## Mean nearest-neighbour distance, formation energy, density and band gap for a set of crystals that contain oxygen

The data set covers 11 crystals that contain oxygen. For each of them it gives the mean nearest-neighbour distance, formation energy, density and band gap, calculated with BLYP using Quantum ESPRESSO 7.5.

| crystal | structure | mean nearest-neighbour distance (Å) | formation energy (eV/atom) | density (g/cm³) | band gap (eV) |
|---|---|---|---|---|---|
| BaSrHf2O6 | I-42m | 2.25 | -3.50 | 7.6 | 3.95 |
| BaSrZrHfO6 | I-4 | 2.25 | -3.46 | 6.5 | 3.67 |
| HfTiO4 | P-4m2 | 1.99 | -3.26 | 7.2 | 2.35 |
| HfNbO4 | P-4m2 | 2.06 | -3.00 | 8.1 | 0.00 |
| LaNbSi2O8 | I-4m2 | 1.77 | -2.85 | 4.6 | 2.17 |
| LaNbSiGeO8 | I-4m2 | 1.82 | -2.54 | 4.9 | 2.14 |
| LaNbGe2O8 | I-4m2 | 1.88 | -2.25 | 5.2 | 2.44 |
| ZnO | wurtzite | 2.02 | -1.51 | 5.3 | 0.80 |
| ZnO | zinc blende | 2.02 | -1.51 | 5.3 | 0.70 |
| ZnO | P4_2/mnm | 1.98 | -1.50 | 5.1 | 0.82 |
| ZnO | rock salt | 2.19 | -1.27 | 6.4 | 0.70 |

A higher density usually goes with a larger mean nearest-neighbour distance in this table, with some exceptions. Not every pair follows this. HfNbO4 has a higher density than BaSrZrHfO6, 8.1 g/cm³ against 6.5 g/cm³, yet its mean nearest-neighbour distance is smaller: 2.06 Å against 2.25 Å.

With BLYP, calculated band gaps usually come out smaller than measured values.